**Calculated Debye temperature, longitudinal speed of sound and volume per atom of crystals that contain iron**

Using EAM as implemented in LAMMPS 22 Jul 2025, we computed the Debye temperature, longitudinal speed of sound and volume per atom of 20 crystals that contain iron. The table below summarizes these values.

```
crystal	elastic Debye temperature (K)	longitudinal speed of sound (km/s)	volume per atom (Å³)
FeCoNi2 (Pmma)	406.63	5.329	11.151
Fe2Co3Ni3 (Pmc2_1)	395.78	5.285	11.178
FeCo3Ni3Pd (P-4m2)	372.95	5.103	11.655
Fe3Co3Ni2 (Pmmm)	366.99	5.084	11.267
Fe3Co3Ni2 (P2/m)	366.36	5.072	11.262
Fe3CoNi3 (Cm)	368.98	5.036	11.232
Fe2Co5Pd3 (P3m1)	342.57	5.011	12.504
Fe4CoPd5 (P4/mmm)	334.35	5.003	13.321
Fe2CoPd (Cmmm)	336.89	4.943	12.523
FeCoPd (I4mm)	310.14	4.816	12.620
Fe7Pd6Pt (P4/mmm)	319.82	4.815	13.277
FePd5 (Cm)	297.10	4.789	14.326
Fe2CoPd3 (Amm2)	303.47	4.742	13.277
Fe3Ni7PdPt (Pmmm)	334.15	4.726	11.657
FeCu (R-3m)	299.66	4.635	11.846
FePt2Mo (Pmmm)	267.36	4.337	14.270
Fe2Ni3Pt3 (P-4m2)	275.64	4.226	12.173
Fe2CoPt (Pmm2)	267.42	4.225	11.884
TaFe (CsCl type)	259.34	4.122	13.844
Fe2NiPt (R3m)	273.28	4.089	12.084
```

In general, the volume per atom is smaller where the Debye temperature is higher, although the trend is not strict. An exception is Fe4CoPd5: its Debye temperature is higher than that of Fe2CoPt (334.35 K against 267.42 K), yet its volume per atom is larger (13.321 Å³ against 11.884 Å³).

Among these crystals, FePd5 has the largest volume per atom at 14.326 Å³, while FeCoNi2 has the smallest at 11.151 Å³. The mean volume per atom is 11.518 Å³ among the 9 crystals that contain nickel and 13.063 Å³ among the rest.